WC calculations in Elk 10.4.9 give the minimum direct gaps shown below for 17 crystals of space group R3m. Structures were relaxed beforehand with PBEsol. Mean atomic masses come directly from the formulas, not from the calculations.

```
crystal,mean atomic mass (u),minimum direct gap (eV)
MgHgSe2,96,0.18
B2SbAs,55,1.42
AlBSbAs,59,1.13
InBSbP,70,0.62
GeTe,100,0.53
Cd2SeS,84,0.56
Zn2TeS,73,0.24
InAlN2,42,0.81
GaAlN2,31,2.64
MgZnSe2,62,1.53
LaAgNCl,74,2.24
AlGaSbAs,73,0.35
ZnCdTe2,108,0.67
Tl3AsS3,112,0.71
TiSiC2,25,1.35
KNbO3,36,3.25
Al2O3,20,4.08
```

Of all entries, Al2O3 has the largest minimum direct gap, at 4.08 eV, and MgHgSe2 the smallest, at 0.18 eV. Where the minimum direct gap is larger, the mean atomic mass is usually lower.

Compared with Zn2TeS, Tl3AsS3 has a larger minimum direct gap (0.71 eV, 0.24 eV) and still a higher mean atomic mass (112 u, 73 u). Likewise, LaAgNCl has a larger minimum direct gap than InAlN2 (2.24 eV versus 0.81 eV) but a higher mean atomic mass (74 u versus 42 u).